This table covers 14 crystals of space group P-62m. Their lattice parameter a and formation energy were calculated with LDA using the unnamed code.

| crystal | a (Å) | formation energy (eV/atom) |
|---|---|---|
| TaN | 5.148 | -1.544 |
| NbN | 5.165 | -1.520 |
| TaC | 5.215 | -0.139 |
| CoPdSi | 5.879 | -0.577 |
| NiPdSi | 6.031 | -0.708 |
| PdIrSi | 6.230 | -0.570 |
| PdPtSi | 6.374 | -0.771 |
| NbMnGe | 6.379 | -0.384 |
| Pd2Si | 6.415 | -0.768 |
| CoAs6Te2 | 7.573 | 0.202 |
| CoSb6S2 | 7.816 | 0.143 |
| CoSb6Se2 | 7.974 | 0.129 |
| CoP6Te2 | 7.995 | 0.327 |
| CoSb6Te2 | 8.202 | 0.140 |

CoSb6Te2 shows the largest lattice parameter a in the table (8.202 Å), while TaN shows the smallest (5.148 Å). The lattice parameter a and the formation energy mostly rise together in this table.

Compared with TaC, Pd2Si has a larger lattice parameter a, 6.415 Å against 5.215 Å. Even so, its formation energy of -0.768 eV/atom is lower than that of TaC, -0.139 eV/atom. With each step down the group, the lattice parameter a increases: CoSb6S2 7.816 Å, CoSb6Se2 7.974 Å, CoSb6Te2 8.202 Å.